## Calculated values: mean nearest-neighbour distance, density and formation energy of crystals that contain iridium

Calculations with PBEsol, performed in VASP, provide the mean nearest-neighbour distance, density and formation energy of the 10 crystals that contain iridium shown below. Values of the mean atomic mass come from the chemical formula alone and are not outputs of the calculations.

| crystal | structure | mean atomic mass (u) | mean nearest-neighbour distance (Å) | density (g/cm³) | formation energy (eV/atom) |
|---|---|---|---|---|---|
| Ni2IrSi6 | I4/mmm | 53.1 | 2.355 | 6.42 | −0.510 |
| Al9AgIrRu | P4mm | 53.7 | 2.703 | 6.00 | −0.250 |
| CoIr2Si6 | I4/mmm | 68.0 | 2.381 | 7.88 | −0.558 |
| NbCoNiIr | Pmmm | 100.7 | 2.602 | 13.07 | −0.381 |
| BaTiIr6Si4 | P6/mmm | 120.9 | 2.538 | 12.34 | −0.511 |
| CoIr | P3m1 | 125.6 | 2.495 | 16.67 | 0.083 |
| Co2NiPt4Ir | P4/mmm | 143.6 | 2.609 | 17.66 | 0.122 |
| IrRu | WC type | 146.6 | 2.663 | 17.78 | −0.027 |
| InPt2Ir | P4/mmm | 174.3 | 2.776 | 18.47 | −0.166 |
| IrPb | R-3m | 199.7 | 2.824 | 17.26 | 0.621 |

In most cases, a crystal with a higher formation energy than another also has the higher mean atomic mass of the two. Against this tendency, the mean atomic mass of Al9AgIrRu is lower than that of BaTiIr6Si4, 53.7 u as opposed to 120.9 u, even though Al9AgIrRu has the higher formation energy of the two (−0.250 eV/atom as opposed to −0.511 eV/atom). In the case of Ni2IrSi6 and CoIr2Si6, too, the expected relation does not hold. The formation energy of Ni2IrSi6 is higher (−0.510 eV/atom versus −0.558 eV/atom for CoIr2Si6), but the mean atomic mass of Ni2IrSi6 is lower (53.1 u versus 68.0 u). In terms of formation energy, Ni2IrSi6 (−0.510 eV/atom) and BaTiIr6Si4 (−0.511 eV/atom) are almost indistinguishable. Their mean atomic mass, however, is 53.1 u and 120.9 u respectively. Averaged over the 3 crystals that contain silicon, the formation energy is −0.526 eV/atom. The remaining crystals give a mean of 0.000 eV/atom.